## Calculated transverse speed of sound and maximum zone-centre phonon frequency without LO shift of crystals that contain nitrogen

The table lists 19 crystals that contain nitrogen with their transverse speed of sound and maximum zone-centre phonon frequency without LO shift. All values were calculated with MACE-MPA-0 in MACE 0.3.16.

| crystal | structure | transverse speed of sound (km/s) | max. phonon at Γ, no LO shift (cm⁻¹) |
|---|---|---|---|
| ZrHf3N4 | P4/mmm | 3.248 | 464 |
| MnSnPN | P3m1 | 1.808 | 454 |
| TaNb3N4 | P3m1 | 2.244 | 521 |
| NbVN2 | P-3m1 | 4.454 | 482 |
| Y2C2N4O | C2/c | 3.358 | 2041 |
| HfTiCrN3 | P3m1 | 3.573 | 481 |
| CaNbNO2 | P4mm | 3.271 | 788 |
| ZrHf4C4N | R3m | 4.101 | 668 |
| AcN | wurtzite | 1.270 | 352 |
| ZrHf2TaN4 | P3m1 | 3.511 | 618 |
| Al2Ga3InP3N3 | P31m | 3.209 | 465 |
| Al2PN | R3m | 4.427 | 638 |
| B5P4N | R3m | 5.369 | 810 |
| Y2ScAlN4 | R3m | 4.524 | 619 |
| Al2GaInN4 | P2/m | 4.531 | 680 |
| HfTi3VN5 | Cm | 4.274 | 592 |
| ZrHfN | Pmn2_1 | 2.941 | 463 |
| TiNbN2 | P3m1 | 3.151 | 573 |
| ZrWN2 | P-6 | 2.275 | 470 |

In most cases, a crystal with a higher maximum zone-centre phonon frequency without LO shift also has a higher transverse speed of sound. This is a tendency, not a law. NbVN2 and CaNbNO2 are a counterexample. With 788 cm⁻¹ against 482 cm⁻¹, CaNbNO2 has the higher maximum zone-centre phonon frequency without LO shift. But its transverse speed of sound is lower: 3.271 km/s, against 4.454 km/s for NbVN2. Of all crystals here, Y2C2N4O has the highest maximum zone-centre phonon frequency without LO shift. Its value is 2041 cm⁻¹. The lowest maximum zone-centre phonon frequency without LO shift belongs to AcN, with 352 cm⁻¹.